**Table of maximum shift of a host atom and outward shift of the neighbours for point defects in crystals that contain germanium**

What follows is a table of maximum shift of a host atom and outward shift of the neighbours for 9 point defects in crystals that contain germanium, computed with MACE 0.3.16 at the MACE-MPA-0 level.

```
crystal    crystal structure                                                      defect  max. shift of a host atom (Å)  mean outward shift of neighbours (Å)
Ge7Sn                 Pmn2_1                  Ge vacancy (site 6 of 7), cell of 31 atoms                            0.6                                −0.242
Si4GeC                  Imm2  C-on-Si antisite (next to 1 Ge and 3 Si), cell of 30 atoms                            0.3                                −0.304
SiGe                    R-3m                                Ge vacancy, cell of 51 atoms                            0.3                                −0.266
Mg2TiGeO6                 R3                  Mg vacancy (site 2 of 2), cell of 39 atoms                            0.2                                 0.124
Si2GeSnC2               P3m1                                Ge vacancy, cell of 23 atoms                            0.5                                −0.414
Zn3Ag3Ge2               Pmm2                  Ag vacancy (site 1 of 2), cell of 31 atoms                            0.1                                −0.058
Ga4GeO8                 C2/m         O vacancy (next to 1 Ga and 2 Ge), cell of 25 atoms                            0.3                                −0.102
Si4Ge                   C2/m                  Si vacancy (site 2 of 4), cell of 29 atoms                            0.3                                −0.287
HfTi2GeO8               Cmm2                  Ti vacancy (site 2 of 2), cell of 23 atoms                            0.2                                 0.156
```

Among the crystals listed, the largest outward shift of the neighbours belongs to the Ti vacancy in HfTi2GeO8 (0.156 Å) and the smallest outward shift of the neighbours to the Ge vacancy in Si2GeSnC2 (−0.414 Å). Looking at the maximum shift of a host atom and the outward shift of the neighbours side by side, one tends to fall as the other rises: a larger maximum shift of a host atom mostly comes with a smaller outward shift of the neighbours. Set against the C-on-Si antisite in Si4GeC, the Ge vacancy in Ge7Sn breaks the pattern: with 0.6 Å its maximum shift of a host atom is larger than the 0.3 Å of the C-on-Si antisite in Si4GeC, but with −0.242 Å its outward shift of the neighbours is larger than the −0.304 Å of the C-on-Si antisite in Si4GeC.